Point defects in crystals that contain sodium: change in volume per atom and distance to the site's neighbours

Calculations with the unnamed plane-wave code at the r2SCAN+rVV10 level have now been completed for 7 point defects in crystals that contain sodium, and the table gives their change in volume per atom and distance to the site's neighbours.

\begin{tabular}{lrrrr}
\hline
crystal & crystal structure & defect & change in volume (\%) & mean distance to neighbours (Å) \\
\hline
NaCrSe2 & R-3m & 14.3\% Mg & 0.93 & 2.6884 \\
NaTiO2 & R3m & Pb-doped, cell of 28 atoms & 8.37 & 2.4116 \\
NaCdSb & Pnma & Cu-doped, cell of 24 atoms & -2.97 & 2.7216 \\
NaSnP & P6\_3mc & Bi-doped, cell of 24 atoms & 1.54 & 2.6708 \\
Na2HfZnO4 & C2/m & 16.7\% La & 2.78 & 2.3490 \\
Ba3NaRu2O9 & P6\_3/mmc & La-doped, cell of 30 atoms & -3.07 & 2.8688 \\
Na2LiCuSe2 & P-6m2 & 12.5\% Cl & 3.76 & 2.4102 \\
\hline
\end{tabular}

The largest change in volume per atom in the table belongs to Pb-doped NaTiO2, at 8.37 %, and the smallest to La-doped Ba3NaRu2O9, at -3.07 %. Where the change in volume per atom is larger, the distance to the site's neighbours is usually smaller. Against this trend, Pb-doped NaTiO2 has a larger change in volume per atom than Na2HfZnO4 with 16.7% La (8.37 % and 2.78 %), but its distance to the site's neighbours of 2.4116 Å is larger than the 2.3490 Å of Na2HfZnO4 with 16.7% La.